Below are 6 crystals of space group Fmmm that contain selenium. Their lattice parameter b, lattice parameter a and density come from PET-OMat-S calculations carried out in UPET 0.3.1.

| crystal | b (Å) | a (Å) | density (g/cm³) |
|---|---|---|---|
| Pb4Te2SeS | 12.736 | 8.930 | 7.76 |
| SnPb3TeSe2S | 12.502 | 8.756 | 7.30 |
| GaTlTeSe | 11.908 | 6.770 | 6.58 |
| Rb2Pt3Se4 | 11.460 | 6.714 | 6.74 |
| Cs2PdPt2Se4 | 11.281 | 6.825 | 6.36 |
| Cs2Ni3Se4 | 10.644 | 6.251 | 4.98 |

The lattice parameter a ranges from 6.251 Å for Cs2Ni3Se4 to 8.930 Å for Pb4Te2SeS. The lattice parameter a and the lattice parameter b tend to rise together: a larger lattice parameter a usually means a larger lattice parameter b. Cs2PdPt2Se4 and GaTlTeSe go against this tendency: Cs2PdPt2Se4 has the larger lattice parameter a (6.825 Å against 6.770 Å), yet its lattice parameter b, 11.281 Å, is smaller than that of GaTlTeSe, 11.908 Å. Averaged over the 3 crystals that contain tellurium, the lattice parameter a is 8.152 Å. For the remaining crystals the mean is 6.597 Å.